## Calculation of bulk modulus and elastic constant C11 for elemental crystals

This table contains 11 elemental crystals. Their bulk modulus and elastic constant C11 were computed in SIESTA with RPBE.

```
crystal  structure  bulk modulus (GPa)  C11 (GPa)
Mg             fcc                  30       42.5
Mo             bcc                 257      455.4
Ca             fcc                  23       26.7
C          diamond                 417     1010.3
Ge         diamond                  60       99.1
Nb             bcc                 166      236.7
Sn         diamond                  32       51.5
Cu             fcc                 121      146.8
Si         diamond                  86      150.9
Ta             bcc                 196      268.7
Sc             bcc                  51       54.8
```

Where the bulk modulus is higher, the elastic constant C11 is mostly higher too. Against the trend, a higher bulk modulus is found for Cu than for Si (121 GPa and 86 GPa), whereas the elastic constant C11 of Cu is lower: 146.8 GPa, compared with 150.9 GPa. The highest elastic constant C11 in the table is found for C (1010.3 GPa), the lowest for Ca (26.7 GPa).